Below are 6 crystals that contain chlorine. Their Young's modulus, heat capacity at 300 K and band gap come from LDA calculations run in Quantum ESPRESSO 7.5.

| crystal | structure | Young's modulus (GPa) | isobaric heat capacity at 300 K (J/(K·mol of atoms)) | band gap (eV) |
|---|---|---|---|---|
| LiCl | rock salt | 67.7 | 24.02 | 6.5 |
| CaCl2 | fluorite | 46.6 | 24.52 | 4.5 |
| SrCl2 | fluorite | 44.7 | 24.59 | 5.1 |
| NaAgCl2 | P4/mmm | 40.7 | 25.07 | 1.0 |
| BaCl2 | fluorite | 37.3 | 24.71 | 5.3 |
| AgCl | rock salt | 25.5 | 25.15 | 0.6 |

The largest band gap in the set belongs to LiCl at 6.5 eV, the smallest to AgCl at 0.6 eV. Sorting by band gap roughly sorts by heat capacity at 300 K as well, but in the opposite direction. Compare BaCl2 and CaCl2: the band gap is 5.3 eV for BaCl2 and 4.5 eV for CaCl2, while the heat capacity at 300 K is 24.71 J/(K·mol of atoms) and 24.52 J/(K·mol of atoms). So here the larger band gap goes with the higher heat capacity at 300 K. For CaCl2 4.5 eV, SrCl2 5.1 eV, BaCl2 5.3 eV, where one element moves down its group, the band gap goes up at each step.